Summary of density and mean nearest-neighbour distance across crystals of space group Pmm2

For 17 crystals of space group Pmm2, the table lists density and mean nearest-neighbour distance. These are calculated values, obtained with LDA in the unnamed plane-wave code. The mean atomic mass isn't a calculated result, of course: it follows directly from the formula.

```
crystal        density (g/cm³)  mean nearest-neighbour distance (Å)  mean atomic mass (u)
Ti2TaPt3Rh6              14.71                               2.6696                 123.3
Ti2TaCo6Pt3              13.81                               2.5171                 101.3
NiCu7Ag2Pt2              12.39                               2.5545                  92.5
NbWCN                    12.17                               2.1710                  75.7
In2NiCu7Ag2               9.97                               2.5698                  79.1
TiVPb2O6                  8.88                               2.0663                  60.9
Ru2AsS                    8.78                               2.3741                  77.3
SiGePb2                   7.30                               2.5421                 128.8
BaZr2PbO6                 7.29                               2.1617                  62.3
TiSnSO2                   5.20                               2.0879                  46.1
Cs2Pb2IBr2Cl3             4.79                               2.9963                 107.3
Cs2MgPbBr6                4.76                               2.8832                  97.7
CaTiSeO2                  4.34                               2.1423                  39.8
TaVS5                     4.09                               2.2166                  56.0
CsTiSeS                   3.90                               2.5703                  73.0
RbTiSeS                   3.42                               2.5362                  61.1
KTiSeS                    2.92                               2.5029                  49.5
```

If you compare two crystals, the one with the higher mean atomic mass usually has the larger mean nearest-neighbour distance as well. The trend breaks down for Ti2TaCo6Pt3 and CsTiSeS. Although Ti2TaCo6Pt3 has the higher mean atomic mass of the two (101.3 u and 73.0 u), its mean nearest-neighbour distance is smaller than that of CsTiSeS (2.5171 Å and 2.5703 Å). Compare TiVPb2O6 and RbTiSeS: nearly equal in mean atomic mass (60.9 u, 61.1 u), yet clearly apart in mean nearest-neighbour distance (2.0663 Å, 2.5362 Å). Bear in mind that these calculations say nothing about whether every one of these crystals can be made. Some are known only as predictions.